### Crystals of four elements: computed minimum direct gaps

Here are the calculated minimum direct gaps for 9 crystals of four elements, obtained with r2SCAN+rVV10 in VASP. Structure relaxation was done earlier, with rev-vdW-DF2. Unlike the other columns, the mean atomic mass follows directly from the formula.

```
crystal	structure	mean atomic mass (u)	minimum direct gap (eV)
Al3B3AsN5	Amm2	22	1.07
KInBrCl	Amm2	67	2.34
Zr2PtSe4S2	P3m1	84	0.91
GeBi3SbS7	P3m1	87	0.73
PdPtSe3S	P2_1	95	0.81
W3MoSe7S	P3m1	103	1.28
W2Mo2Te3Se5	P3m1	111	0.61
ScGeSb3Te7	P3m1	115	0.40
SnPb2Te2Se	P3m1	145	0.57
```

There is a tendency for the minimum direct gap to be smaller in crystals whose mean atomic mass is higher. Not every pair follows the tendency. W3MoSe7S has a higher mean atomic mass than Zr2PtSe4S2 (103 u against 84 u), yet its minimum direct gap of 1.28 eV is larger than the 0.91 eV of Zr2PtSe4S2.